Calculated density and volume per atom are given for 12 crystals that contain tantalum. The calculations used r2SCAN and were run in GPAW. Mean atomic masses in the table are derived from the formulae, not from the calculations.

| crystal | mean atomic mass (u) | density (g/cm³) | volume per atom (Å³) |
|---|---|---|---|
| Sc2TaNbN4O2 (Amm2) | 45 | 4.625 | 16.22 |
| TaWN2 (P3m1) | 98 | 13.161 | 12.39 |
| Ta6CN2 (P312) | 125 | 15.447 | 13.45 |
| ZrTa7C8 (P2/m) | 91 | 13.325 | 11.32 |
| TaNb2N3 (Immm) | 68 | 10.547 | 10.73 |
| Ta5Si3 (I4/mcm) | 124 | 12.947 | 15.86 |
| TaAs (P-62m) | 128 | 10.648 | 19.95 |
| TaB (rock salt) | 96 | 13.190 | 12.07 |
| Ta3Ge (Pm-3n) | 154 | 14.947 | 17.09 |
| TaCu (CsCl type) | 122 | 13.577 | 14.95 |
| TaW (Cmme) | 182 | 17.890 | 16.93 |
| TaVO4 (I4_1md) | 49 | 7.378 | 11.10 |

The largest volume per atom in the table belongs to TaAs (19.95 Å³), the smallest to TaNb2N3 (10.73 Å³). There is a tendency for the mean atomic mass to be higher in crystals whose volume per atom is larger, with some exceptions. A counterexample is Sc2TaNbN4O2 against TaWN2: its volume per atom is larger (16.22 Å³ against 12.39 Å³), but its mean atomic mass of 45 u is lower than the 98 u of TaWN2. The same inconsistency appears for TaAs relative to TaW. TaAs has the larger volume per atom (19.95 Å³ vs. 16.93 Å³), whereas its mean atomic mass is lower (128 u vs. 182 u).